Listed below are the Poisson's ratio, transverse speed of sound, elastic constant C13 and density of states near the Fermi level of 19 crystals of space group P-3m1. All values are calculated, with PBEsol as the method and the unnamed code as the program.

```
crystal   Poisson's ratio  transverse speed of sound (km/s)  C13 (GPa)  DOS within 0.2 eV of the Fermi level (states/eV per atom)
Hf2TiC3            0.2042                             4.172     137.45                                                       0.15
Zr2RuN3            0.2587                             4.521     187.76                                                       0.33
Pd3Si2             0.4077                             1.995     143.90                                                       0.49
Hf2TaC3            0.1963                             3.976     152.80                                                       0.23
Ti3C2N             0.1993                             6.357     141.82                                                       0.23
AgPdSn2            0.3825                             1.628      70.22                                                       0.35
Hg2SnS3            0.3672                             1.645      59.74                                                       0.21
ZrVN2              0.2431                             4.909     217.66                                                       0.70
TiAlWC             0.2134                             3.797     132.32                                                       0.34
Hf2TaC2N           0.2150                             3.827     176.10                                                       0.25
HfV2C3             0.2115                             4.854     164.66                                                       0.39
Ta2Nb4C3           0.3186                             3.133     133.79                                                       0.32
AgPtBi2            0.3725                             1.392      61.90                                                       0.36
Hf2TiCN2           0.2193                             4.085     159.26                                                       0.33
CuAgSn2            0.3373                             1.894      56.35                                                       0.34
Cd3SeS2            0.3074                             2.328      58.55                                                       0.17
Zr2PC              0.3263                             3.362     125.06                                                       0.58
KTiS2              0.2473                             3.460      35.15                                                       0.66
Al3NiCu2           0.3144                             3.246      73.67                                                       0.20
```

The transverse speed of sound ranges from 1.392 km/s for AgPtBi2 to 6.357 km/s for Ti3C2N. In general, the higher the Poisson's ratio, the lower the transverse speed of sound, with some exceptions. The comparison of Zr2RuN3 with TiAlWC runs against this tendency. Although the Poisson's ratio of Zr2RuN3 is higher, at 0.2587 compared with 0.2134, its transverse speed of sound of 4.521 km/s is higher than the 3.797 km/s of TiAlWC. Taking separately the 3 crystals that contain silver, one obtains a mean transverse speed of sound of 1.638 km/s. The other crystals give a mean of 3.729 km/s. An almost identical Poisson's ratio, 0.1963 for Hf2TaC3 and 0.1993 for Ti3C2N, does not lead to a similar transverse speed of sound. The values are 3.976 km/s and 6.357 km/s.